Crystals of three elements: density and mean nearest-neighbour distance

Here are 12 crystals of three elements with their density and mean nearest-neighbour distance. The values were calculated with PBE, using VASP. Unlike the other columns, the mean atomic mass is simply worked out from the formula and is not a computed result.

```json
[
  {"crystal": "Mg10AlIn3 (Cm)", "density (g/cm³)": 3.2, "mean nearest-neighbour distance (Å)": 2.94, "mean atomic mass (u)": 43.9},
  {"crystal": "YTiSi (P4/nmm)", "density (g/cm³)": 4.4, "mean nearest-neighbour distance (Å)": 2.79, "mean atomic mass (u)": 55.0},
  {"crystal": "Ni6SiGe (P4/mmm)", "density (g/cm³)": 8.5, "mean nearest-neighbour distance (Å)": 2.48, "mean atomic mass (u)": 56.6},
  {"crystal": "Ni4PtSi3 (R3)", "density (g/cm³)": 8.8, "mean nearest-neighbour distance (Å)": 2.31, "mean atomic mass (u)": 64.3},
  {"crystal": "Ta2NbSi6 (C222)", "density (g/cm³)": 7.8, "mean nearest-neighbour distance (Å)": 2.58, "mean atomic mass (u)": 69.3},
  {"crystal": "Zn3Al2Pd3 (Pmm2)", "density (g/cm³)": 8.0, "mean nearest-neighbour distance (Å)": 2.67, "mean atomic mass (u)": 71.2},
  {"crystal": "TiNbGe2 (Pmmm)", "density (g/cm³)": 7.1, "mean nearest-neighbour distance (Å)": 2.65, "mean atomic mass (u)": 71.5},
  {"crystal": "NiRuGe4 (R-3m)", "density (g/cm³)": 7.5, "mean nearest-neighbour distance (Å)": 2.51, "mean atomic mass (u)": 75.0},
  {"crystal": "AlInSe3 (R-3c)", "density (g/cm³)": 5.3, "mean nearest-neighbour distance (Å)": 2.58, "mean atomic mass (u)": 75.7},
  {"crystal": "EuZn2Ge2 (I4/mmm)", "density (g/cm³)": 7.1, "mean nearest-neighbour distance (Å)": 2.71, "mean atomic mass (u)": 85.6},
  {"crystal": "Sc2Ge2Te5 (Cm)", "density (g/cm³)": 5.5, "mean nearest-neighbour distance (Å)": 2.85, "mean atomic mass (u)": 97.0},
  {"crystal": "Sn2SbBr (R-3m)", "density (g/cm³)": 5.6, "mean nearest-neighbour distance (Å)": 3.13, "mean atomic mass (u)": 109.8}
]
```

Of the crystals in the table, Sn2SbBr has the largest mean nearest-neighbour distance (3.13 Å) and Ni4PtSi3 the smallest mean nearest-neighbour distance (2.31 Å). As a rough guide, the crystals whose density is higher are mostly the ones whose mean nearest-neighbour distance is smaller. An example that does not fit is EuZn2Ge2, whose density of 7.1 g/cm³ is higher than the 5.3 g/cm³ of AlInSe3, while its mean nearest-neighbour distance, at 2.71 Å, is larger than the 2.58 Å of AlInSe3. A further case is Sn2SbBr compared with YTiSi. Its density is higher, 5.6 g/cm³ rather than 4.4 g/cm³, while its mean nearest-neighbour distance is larger, 3.13 Å rather than 2.79 Å.